This table holds calculated density of states near the Fermi level and defect formation energy for 20 point defects in crystals that contain antimony. The calculations used PBEsol as implemented in VASP.

```
crystal	crystal structure	defect	DOS within 0.4 eV of the Fermi level (states/eV per atom)	defect formation energy (eV)
Al2InBSb4	Pmm2	Sb vacancy (next to 2 Al and 2 B), cell of 31 atoms	0.167	2.68
HfTiCuSb3	Pmm2	Hf-on-Ti antisite, cell of 24 atoms	0.598	-0.07
Na2Ti2Sb2O	I4/mmm	Sb interstitial, cell of 36 atoms	0.461	2.75
SrCd2SbP	P3m1	P vacancy, cell of 29 atoms	0.151	1.86
Ta2AgSb3	P-4m2	Sb vacancy (5-fold site), cell of 23 atoms	0.596	3.79
Ga3BSbP3	P3m1	P-on-Ga antisite (site 2 of 3), cell of 32 atoms	0.228	2.19
Pb5Sb	R32	Pb-on-Sb antisite, cell of 24 atoms	0.546	-0.01
BaCd2Sb2	P-3m1	Sb vacancy, cell of 29 atoms	0.137	2.05
MnPtSb	half-Heusler	Sb-on-Pt antisite, cell of 24 atoms	0.390	3.86
Ti3Sb	Pm-3n	Ti-on-Sb antisite, cell of 32 atoms	1.458	-0.09
Sb	R-3m	O interstitial, cell of 33 atoms	0.252	-0.90
MnCoSb6	C2/m	Co-on-Mn antisite, cell of 32 atoms	0.403	-0.95
Ga4Sb3As	P-43m	Sb-on-Ga antisite, cell of 32 atoms	0.134	1.76
Pt7Sb	Fm-3m	Pt vacancy (next to 12 Pt), cell of 31 atoms	0.981	1.25
GaBSb2	R3m	Ga vacancy, cell of 27 atoms	0.189	0.34
Ga2SbAs	R3m	Ga vacancy (next to 4 As), cell of 31 atoms	0.241	2.75
Y2CuAuSb4	P-4m2	Y-on-Cu antisite, cell of 32 atoms	0.270	-0.57
Mg3Sb2P4	P-43m	Sb vacancy (site 2 of 2), cell of 35 atoms	0.193	0.30
CrSb2	I4/mcm	Li interstitial, cell of 25 atoms	0.642	1.76
Mn2Cu2SbAs	P4mm	As vacancy, cell of 23 atoms	0.476	1.03
```

For the Ti-on-Sb antisite in Ti3Sb the density of states near the Fermi level is 1.458 states/eV per atom, the highest density of states near the Fermi level listed. For the Sb-on-Ga antisite in Ga4Sb3As it is 0.134 states/eV per atom, the lowest density of states near the Fermi level listed. Across these crystals, the density of states near the Fermi level does not follow the defect formation energy in any clear way. The 3 crystals that contain titanium have a mean density of states near the Fermi level of 0.839 states/eV per atom, the others one of 0.353 states/eV per atom.

Defects are neutral. Energies refer to atoms exchanged with the pure elements.